For 13 crystals of space group P3m1, the table gives the c-axis Drude plasma energy and lattice parameter a. These are calculated values, obtained with r2SCAN in VASP. The mean atomic mass column is derived from the formula and is not a computed property.

| crystal | mean atomic mass (u) | c-axis Drude plasma energy (eV) | a (Å) |
|---|---|---|---|
| Ti2AlCu | 46.57 | 1.500 | 2.855 |
| WSi2C3 | 46.01 | 1.780 | 3.096 |
| Ru2SiGe3 | 74.69 | 2.718 | 4.029 |
| NbVB | 51.55 | 3.529 | 3.075 |
| AlMoN2 | 37.74 | 3.605 | 2.994 |
| AlWN2 | 59.71 | 3.743 | 2.978 |
| WSiC2 | 58.99 | 3.893 | 3.108 |
| WGeC2 | 70.12 | 4.152 | 3.186 |
| TiTaC | 80.28 | 4.578 | 3.077 |
| InAuPd2Sn | 128.67 | 4.971 | 4.465 |
| ZrHfTiN3 | 59.93 | 6.762 | 3.158 |
| Ag2AuSb | 133.62 | 7.349 | 3.100 |
| InAu2SnSb | 149.85 | 7.648 | 4.468 |

- Crystals with a higher mean atomic mass tend to have a higher c-axis Drude plasma energy as well, though the trend has exceptions.
- The trend does not hold for Ru2SiGe3 compared with WSiC2. Although Ru2SiGe3 has the higher mean atomic mass, 74.69 u against 58.99 u, its c-axis Drude plasma energy of 2.718 eV is lower than the 3.893 eV of WSiC2.
- Of all entries, InAu2SnSb has the highest c-axis Drude plasma energy (7.648 eV) and Ti2AlCu has the lowest c-axis Drude plasma energy (1.500 eV).